I calculated the maximum zone-centre phonon frequency without LO shift and bulk modulus of 10 crystals of space group P3m1 with PET-OMat-S in UPET, and the results are in the table below.

| crystal | max. phonon at Γ, no LO shift (cm⁻¹) | bulk modulus (GPa) |
|---|---|---|
| InAu2PdSb | 146.5 | 78.5 |
| FeCo2Ni | 280.5 | 155.3 |
| Co5Ni4Pt | 289.1 | 194.3 |
| CdCu2HgS4 | 303.4 | 61.5 |
| Al3CoNiCu | 333.0 | 148.6 |
| AlIn5As3P3 | 345.4 | 55.5 |
| Al2In4Sb3P3 | 418.1 | 49.5 |
| NbVN2 | 570.7 | 216.2 |
| Si4GeSnC4 | 822.5 | 141.1 |
| AlMoN2 | 867.7 | 210.5 |

The bulk modulus ranges from 49.5 GPa for Al2In4Sb3P3 to 216.2 GPa for NbVN2. I don't see a clear connection between the bulk modulus and the maximum zone-centre phonon frequency without LO shift in these results.